## Table of mean nearest-neighbour distance and band gap for films that contain calcium

Here we collect the mean nearest-neighbour distance and band gap of 6 films that contain calcium. The values come from calculations with PBE+D4, run in CP2K 2026.2.

| crystal | crystal structure | film | mean nearest-neighbour distance (Å) | band gap (eV) |
|---|---|---|---|---|
| CaSO4(110) | F-43m | 9.0 Å | 1.61 | 3.92 |
| CaCdF4(11-20) | R-3m | 5.7 Å | 2.32 | 3.63 |
| Ca3AgHg(100) | – | 8 Å, Ag at the surface | 3.06 | 0.00 |
| Ca3Hg2(100) | – | 8 Å, Hg at the surface | 3.12 | 0.00 |
| Ca3TlHg(100) | – | 8 Å, Tl at the surface | 3.19 | 0.00 |
| SrCaSbI(110) | P4/mmm | 13.2 Å | 3.18 | 0.38 |

The 3 crystals that contain mercury have a mean band gap of 0.00 eV. The others have a mean of 2.64 eV. Crystals with a larger mean nearest-neighbour distance mostly have a smaller band gap. SrCaSbI(110) and Ca3AgHg(100) go against this trend. SrCaSbI(110) has the larger mean nearest-neighbour distance of the two, 3.18 Å against 3.06 Å. Yet its band gap is larger: 0.38 eV against 0.00 eV.